Shear modulus, lattice parameter a, elastic constant C11 and elastic constant C44 of crystals with the rock-salt structure

The following shear modulus, lattice parameter a, elastic constant C11 and elastic constant C44 values were obtained from SIESTA calculations with PBE. The set comprised 15 crystals with the rock-salt structure.

```
crystal  shear modulus (GPa)  a (Å)  C11 (GPa)  C44 (GPa)
ScAs                   54.43   5.49     193.78      41.78
RbF                    16.78   5.72      59.30      13.93
SnTe                   29.80   6.43     125.91      17.83
MgSe                   43.84   5.56     124.90      41.88
YN                    120.85   4.91     313.18     123.66
NbN                   125.30   4.43     648.26      74.62
TaC                   220.48   4.48     729.47     181.06
ZrAs                   62.68   5.47     300.83      35.27
KH                     10.74   5.71      29.77      10.18
CaO                    78.47   4.84     213.86      78.73
GeSe                   43.77   5.74     163.31      29.34
GaN                   142.33   4.29     317.17     192.03
YSb                    35.21   6.20     148.63      22.73
LaTe                   20.20   6.50     143.54       6.79
GeTe                   41.22   6.06     145.56      28.02
```

The upper end of the elastic constant C44 range was 192.03 GPa, for GaN. The lower end was 6.79 GPa, for LaTe. Crystals with a higher shear modulus generally had a higher elastic constant C44 as well. Against the tendency, ZrAs shows a higher shear modulus than MgSe (62.68 GPa vs. 43.84 GPa), while its elastic constant C44 is lower (35.27 GPa vs. 41.88 GPa).